## Crystals that contain aluminium: maximum zone-centre phonon frequency without LO shift, mean nearest-neighbour distance and density

Using SevenNet, the maximum zone-centre phonon frequency without LO shift, mean nearest-neighbour distance and density were calculated at the SevenNet-l3i5 level for 17 crystals that contain aluminium, and the values are summarised in the following table.

```
crystal	max. phonon at Γ, no LO shift (cm⁻¹)	mean nearest-neighbour distance (Å)	density (g/cm³)
Ta3Al3N8 (P-6)	882.15	1.8822	6.14
NbAlO2 (R-3m)	796.13	2.0715	6.22
ScAl5N6 (R3)	750.70	1.9135	3.26
SrNbAl2O6 (I-42m)	707.69	1.9935	5.33
YAl2GaN4 (P-42m)	696.35	1.9908	4.33
Ti4AlN5 (R-3m)	657.11	2.0953	5.06
LaAlPbO4 (I4mm)	603.90	2.1176	7.77
AlInS3 (P6_3/mmc)	423.08	2.4449	3.72
AlGa4AsP4 (R3m)	407.48	2.3869	3.93
Al3InP4 (P-43m)	392.19	2.4144	3.00
Al8Ni5Cu2Ir (Cmmm)	364.29	2.5124	6.84
Al3NiPtRh (P4mm)	357.62	2.5611	8.95
Al4CoNi2Cu (Pmmm)	349.80	2.4957	5.90
Zr3Al3Ag2Pd (P-62m)	334.16	2.7023	6.72
AlCdSbSe (R3m)	316.91	2.5859	4.70
Ti3Al (P6_3/mmc)	304.14	2.8249	4.25
AlCu (CsCl type)	210.25	2.5861	5.65
```

Crystals with a higher maximum zone-centre phonon frequency without LO shift generally have a smaller mean nearest-neighbour distance. NbAlO2 and YAl2GaN4 depart from this pattern: with 796.13 cm⁻¹ against 696.35 cm⁻¹, NbAlO2 has the higher maximum zone-centre phonon frequency without LO shift, yet its mean nearest-neighbour distance of 2.0715 Å is larger than the 1.9908 Å found for YAl2GaN4.